Logged here are 9 crystals that contain gallium with their effective electron mass and band gap, computed at the LDA level using SIESTA 5.4.2. The crystal structures had been relaxed beforehand with PBEsol. The mean atomic mass given in the table is simply taken from the formula of each crystal.

```json
[
  {"crystal": "Li2GaBO4 (C2/m)", "electron mass (mₑ)": 0.5, "band gap (eV)": 3.446, "mean atomic mass (u)": 19.80},
  {"crystal": "Al4GaN5 (R-3m)", "electron mass (mₑ)": 0.4, "band gap (eV)": 3.026, "mean atomic mass (u)": 24.77},
  {"crystal": "Al2Ga2SiO8 (C2/m)", "electron mass (mₑ)": 0.4, "band gap (eV)": 3.316, "mean atomic mass (u)": 26.88},
  {"crystal": "ScGa3O6 (R3)", "electron mass (mₑ)": 0.3, "band gap (eV)": 3.242, "mean atomic mass (u)": 35.01},
  {"crystal": "YGa2BN4 (Cm)", "electron mass (mₑ)": 0.2, "band gap (eV)": 1.221, "mean atomic mass (u)": 36.90},
  {"crystal": "Y2AlGaO6 (R3)", "electron mass (mₑ)": 0.6, "band gap (eV)": 4.897, "mean atomic mass (u)": 37.05},
  {"crystal": "Y2Sc2GaInN6 (C2)", "electron mass (mₑ)": 0.4, "band gap (eV)": 1.006, "mean atomic mass (u)": 44.69},
  {"crystal": "Ga5InN6 (R3)", "electron mass (mₑ)": 0.1, "band gap (eV)": 1.497, "mean atomic mass (u)": 45.62},
  {"crystal": "AlGaHgO4 (R3m)", "electron mass (mₑ)": 0.2, "band gap (eV)": 0.574, "mean atomic mass (u)": 51.61}
]
```

For effective electron mass, the extremes are Y2AlGaO6 at 0.6 mₑ and Ga5InN6 at 0.1 mₑ, the former being the largest and the latter the smallest in the set. By and large, the band gap rises with the effective electron mass. Crystals whose effective electron mass is larger tend to have a band gap that is larger. It does not hold for Y2Sc2GaInN6 against ScGa3O6: effective electron mass 0.4 mₑ against 0.3 mₑ, but band gap 1.006 eV against 3.242 eV, so the band gap of Y2Sc2GaInN6 is smaller.